## Computed volume per atom, density and lattice parameter c of crystals of space group C2 that contain sulfur

Collected below are the volume per atom, density and lattice parameter c of 12 crystals of space group C2 that contain sulfur, obtained from Stillinger-Weber calculations carried out with LAMMPS. The mean atomic mass is not a calculated result. It follows directly from the chemical formula.

```
crystal	volume per atom (Å³)	mean atomic mass (u)	density (g/cm³)	c (Å)
Hg6TeSe3S2	27.92	136.0	8.1	8.58
Hg6TeS5	26.38	124.3	7.8	8.42
CdHg5Te2Se2S2	28.71	132.7	7.7	6.09
Cd4Hg2Te4SeS	31.26	122.7	6.5	6.29
Cd2HgTeSeS	28.63	110.7	6.4	6.08
Cd2SeS	26.23	84.0	5.3	5.94
Zn6Te2Se3S	24.22	76.4	5.2	8.19
Zn4Te2SeS	24.92	78.5	5.2	9.20
Zn2Cd4TeS5	24.51	72.4	4.9	8.20
Zn5Te2S3	23.35	67.8	4.8	9.03
ZnCd2S3	23.08	64.4	4.6	8.05
Zn5Se2S3	21.20	58.1	4.6	8.76
```

At the upper end of the volume per atom values stands Cd4Hg2Te4SeS with 31.26 Å³. The lower end is held by Zn5Se2S3, with 21.20 Å³. Broadly speaking, volume per atom and mean atomic mass move together: the crystals whose volume per atom is larger mostly show a higher mean atomic mass. A comparison of Cd4Hg2Te4SeS with Hg6TeSe3S2 runs the other way. With 31.26 Å³ against 27.92 Å³, the volume per atom of Cd4Hg2Te4SeS is larger, while its mean atomic mass, 122.7 u against 136.0 u, is lower. A further exception is provided by Cd2HgTeSeS and Hg6TeS5. Although Cd2HgTeSeS has the larger volume per atom (28.63 Å³ against 26.38 Å³), its mean atomic mass is lower than that of Hg6TeS5 (110.7 u against 124.3 u). Splitting the table, one finds a mean volume per atom of 28.58 Å³ among the 5 crystals that contain mercury and of 23.93 Å³ among the others. Whether every crystal listed here can actually be made is not something such calculations reveal, and some are known only on paper.